### Point defects in crystals that contain niobium: change in volume per atom and distance to the site's neighbours

The table covers 12 point defects in crystals that contain niobium. Its columns give the change in volume per atom and distance to the site's neighbours, as calculated with GFN1-xTB in tblite.

```
crystal     crystal structure                      defect  change in volume (%)  mean distance to neighbours (Å)
NbSi3C4                  P3m1  Ta-doped, cell of 32 atoms                −0.053                            2.142
NbWMo2S8                 P3m1  Sc-doped, cell of 36 atoms                 0.498                            2.472
NbMoS4                  P-6m2  Sc-doped, cell of 24 atoms                 0.282                            2.476
NbW3S8                   Pmm2  As-doped, cell of 24 atoms                −2.392                            2.530
NbWMo2Se8                P3m1                    16.7% Al                 1.341                            2.539
NbW2MoS8                P-6m2  As-doped, cell of 36 atoms                −1.399                            2.554
NbMo3Se4S4               P3m1  As-doped, cell of 36 atoms                −1.690                            2.610
NbMo3Se8                 Pmm2  Cl-doped, cell of 24 atoms                −0.939                            2.623
TiNbS4                   Cmmm  Cl-doped, cell of 24 atoms                 1.155                            2.701
Nb3S4                  P6_3/m  Cl-doped, cell of 28 atoms                 2.199                            2.746
NbMo3S8                  Pmm2  Sb-doped, cell of 24 atoms                −2.270                            2.774
Nb                        bcc   W-doped, cell of 32 atoms                −0.701                            2.828
```

The smallest change in volume per atom is found for As-doped NbW3S8, with −2.392 %. The largest is found for Cl-doped Nb3S4, with 2.199 %. Knowing the change in volume per atom of a crystal in this table says little about its distance to the site's neighbours.